Point defects in crystals that contain germanium: maximum gap near the Fermi level and maximum atomic spin moment

Calculations with PBE, performed in VASP, yield the maximum gap near the Fermi level and maximum atomic spin moment of the 12 point defects in crystals that contain germanium listed below.

\begin{tabular}{lrrrr}
\hline
crystal & crystal structure & defect & max. gap near the Fermi level (eV) & max. spin moment of an atom (μB) \\
\hline
GeSn3O8 & Pmm2 & Sn vacancy (site 6 of 6), cell of 23 atoms & 0.507 & 0.62 \\
HfGeO4 & Cmmm & 6.25\% N & 0.612 & 0.49 \\
Si5GeN8 & I-4 & Sb-doped, cell of 28 atoms & 1.288 & 0.18 \\
GeO2 & C2 & Sb-doped, cell of 24 atoms & 1.377 & 0.21 \\
Ge2N2O & Cmc2\_1 & 25\% H & 1.463 & 0.17 \\
KAgGeF6 & F-43m & Sb-doped, cell of 36 atoms & 1.589 & 0.22 \\
ZnGeO3 & R-3 & 25\% Ga & 2.038 & 0.12 \\
Si2GeN4 & I-42d & 12.5\% In & 2.484 & 0.13 \\
LiNbGeO5 & Pnma & Li-on-Nb antisite, cell of 32 atoms & 2.582 & 1.11 \\
Zr2SiGeO8 & I-4 & Ta-doped, cell of 48 atoms & 3.531 & 0.63 \\
LiGeBO4 & I-4 & Li-on-Ge antisite, cell of 35 atoms & 3.623 & 0.45 \\
GeSnP4O14 & P1 & 25\% Si & 3.794 & 0.24 \\
\hline
\end{tabular}

The maximum gap near the Fermi level ranges from 0.507 eV for the Sn vacancy in GeSn3O8 to 3.794 eV for GeSnP4O14 with 25% Si. A relation between the maximum gap near the Fermi level and the maximum atomic spin moment is not apparent from these data.